Computed density, lattice parameter a and minimum direct gap of selected crystals with the rutile structure

Below are the density, lattice parameter a and minimum direct gap of 19 crystals with the rutile structure. They were calculated, not measured. The method was r2SCAN, and the program was VASP 6.6.1. The column of mean atomic mass was not calculated. It is derived from each formula.

| crystal | mean atomic mass (u) | density (g/cm³) | a (Å) | minimum direct gap (eV) |
|---|---|---|---|---|
| Rb2O | 62.31 | 3.4 | 6.4312 | 0.615 |
| K2O | 31.40 | 2.0 | 6.0520 | 0.974 |
| FeF2 | 31.28 | 4.3 | 4.6471 | 1.223 |
| Na2O | 20.66 | 2.1 | 5.1958 | 1.565 |
| SnBr2 | 92.84 | 4.2 | 7.0497 | 2.054 |
| CdH2 | 38.14 | 5.4 | 4.7323 | 2.266 |
| BaH2 | 46.45 | 3.1 | 5.8613 | 2.285 |
| ZnH2 | 22.47 | 4.4 | 4.3305 | 2.397 |
| CaC2 | 21.37 | 2.1 | 4.4086 | 2.812 |
| CdCl2 | 61.10 | 4.0 | 6.2289 | 3.132 |
| CaH2 | 14.03 | 1.5 | 5.0813 | 3.299 |
| PbCl2 | 92.70 | 4.6 | 6.7454 | 3.590 |
| CaI2 | 97.96 | 3.8 | 7.4309 | 3.817 |
| ZrO2 | 41.07 | 5.3 | 4.8697 | 4.103 |
| HfO2 | 70.16 | 9.4 | 4.8166 | 4.469 |
| CaBr2 | 66.63 | 3.3 | 6.8139 | 5.010 |
| SrBr2 | 82.48 | 3.5 | 7.1106 | 5.107 |
| MgH2 | 8.77 | 1.5 | 4.4718 | 5.266 |
| MgCl2 | 31.74 | 2.4 | 5.9294 | 5.568 |

Sorted by lattice parameter a, the table starts with ZnH2 at 4.3305 Å. It ends with CaI2 at 7.4309 Å. The lattice parameter a and the mean atomic mass tend to rise together. This holds for most, though not necessarily all, entries. An exception appears with K2O and HfO2. With 6.0520 Å, K2O has the larger lattice parameter a, while HfO2 has 4.8166 Å. The mean atomic mass of K2O, 31.40 u, is lower than the 70.16 u of HfO2. A further exception involves Na2O and CdH2. The lattice parameter a is 5.1958 Å for Na2O and 4.7323 Å for CdH2. So Na2O has the larger lattice parameter a. Its mean atomic mass of 20.66 u is nevertheless lower than the 38.14 u of CdH2. The series Na2O 5.1958 Å, K2O 6.0520 Å, Rb2O 6.4312 Å differs in one element only. That element moves down its group, and the lattice parameter a grows with each step. The mean lattice parameter a is 6.9914 Å for the 3 crystals that contain bromine. For the rest it is 5.4520 Å.